# Computed surface energy, work function and density of states near the Fermi level of films with (10-10) faces

Here we have 9 films with (10-10) faces. Their surface energy, work function and density of states near the Fermi level were computed with PBEsol, using GPAW 26.7.0.

| crystal | crystal structure | film | surface energy (J/m²) | work function (eV) | DOS within 0.2 eV of the Fermi level (states/eV per atom) |
|---|---|---|---|---|---|
| NaLi6Sc(10-10) | R-3m | 7.2 Å | 0.5 | 2.780 | 0.9 |
| Mg(10-10) | hcp | 11.0 Å | 0.7 | 3.661 | 0.4 |
| TiC(10-10) | P6_3/mmc | 6.2 Å | 2.0 | 3.732 | 0.2 |
| ZrTi(10-10) | P-3m1 | 5.3 Å | 1.8 | 3.850 | 1.6 |
| AlAg(10-10) | R-3m | 6.7 Å | 1.0 | 4.345 | 0.3 |
| Ag(10-10) | P6_3/mmc | 7.4 Å | 1.0 | 4.498 | 0.3 |
| RuRe(10-10) | R-3m | 5.5 Å | 3.4 | 4.685 | 1.2 |
| TaC(10-10) | P6_3mc | 14.7 Å | 2.3 | 4.797 | 0.4 |
| CoPt(10-10) | R-3m | 5.4 Å | 2.3 | 5.115 | 1.2 |

At one end of the surface energy range we find RuRe(10-10) with 3.4 J/m², and at the other end NaLi6Sc(10-10) with 0.5 J/m². The work function and the surface energy move in the same direction for most of these crystals, with a larger work function generally meaning a higher surface energy. Look at Ag(10-10) and TiC(10-10) to see that the rule is not strict: Ag(10-10) has a larger work function (4.498 eV against 3.732 eV), but a lower surface energy (1.0 J/m² against 2.0 J/m²). Although Mg(10-10) and TiC(10-10) share nearly the same work function, 3.661 eV and 3.732 eV, their surface energies of 0.7 J/m² and 2.0 J/m² are clearly different.